Each row of the table is one of 10 crystals of two elements. The columns give density and volume per atom, calculated with PBE+SOC and the unnamed program.

```
crystal             density (g/cm³)  volume per atom (Å³)
KI (rock salt)                 3.00                 45.97
SrAl3 (Cu3Au type)             3.13                 22.38
BaF2 (CdI2 type)               3.49                 27.82
BaS (rock salt)                4.24                 33.21
CdS (wurtzite)                 4.61                 26.03
GaAs (WC type)                 5.80                 20.69
CdF2 (fluorite)                6.07                 13.72
GaAs (Imm2)                    6.20                 19.37
HfB2 (P6/mmm)                 11.14                  9.94
TiAu (Pmma)                   12.05                 16.87
```

For TiAu the density is 12.05 g/cm³, the highest value in the table. For KI it is 3.00 g/cm³, the lowest value. Compare any two crystals in the table. In most cases, the one with the higher density has the smaller volume per atom.

An example against the trend is BaS compared with SrAl3. With 4.24 g/cm³ against 3.13 g/cm³, BaS has the higher density. Its volume per atom, however, is larger: 33.21 Å³ against 22.38 Å³. The atoms of BaS are heavier on average, 84.7 u against 42.1 u for SrAl3. This is why BaS is the denser crystal. Its larger volume per atom is not enough to change that. Density depends only on these two quantities.